**Computed surface energy and mean nearest-neighbour distance for a set of films with (100) faces that contain ruthenium**

For 13 films with (100) faces that contain ruthenium, the surface energy and mean nearest-neighbour distance were calculated with PET-OMat-S, using UPET. The table collects the results.

| crystal | crystal structure | film | surface energy (J/m²) | mean nearest-neighbour distance (Å) |
|---|---|---|---|---|
| CoRuSi2(100) | P2_1 | 9.1 Å | 2.404 | 2.3212 |
| Rh2Ru5(100) | C2/m | 8.8 Å | 2.598 | 2.5775 |
| Sc3RuC4(100) | Immm | 4.9 Å | 1.611 | 1.8486 |
| RhRu5(100) | C2/m | 13.1 Å | 2.506 | 2.6089 |
| Ni3Ru(100) | Pmmn | 6.2 Å | 2.069 | 2.5040 |
| RuMo(100) | C2 | 14.0 Å | 2.593 | 2.5970 |
| CoRu3(100) | Imm2 | 5.3 Å | 2.946 | 2.4920 |
| YRu2Si2(100) | I4/mmm | 6.2 Å | 2.169 | 2.5092 |
| CoNiRu(100) | P2_1/m | 8.7 Å | 2.633 | 2.4681 |
| Ni2RuSi6(100) | I4/mmm | 7.8 Å | 1.250 | 2.3310 |
| TaNbRu2(100) | P2/m | 9.0 Å | 2.155 | 2.6555 |
| SrHfRu2Ge2(100) | Pmn2_1 | 6.6 Å | 1.068 | 2.5819 |
| Ru2SiGe(100) | P2_1 | 9.6 Å | 1.778 | 2.4585 |

- Of all entries, CoRu3(100) shows the highest surface energy and SrHfRu2Ge2(100) the lowest surface energy.
- For these crystals, the surface energy and the mean nearest-neighbour distance appear unrelated.
- A mean surface energy of 2.661 J/m² holds for the 3 crystals that contain cobalt, against 1.980 J/m² for the rest.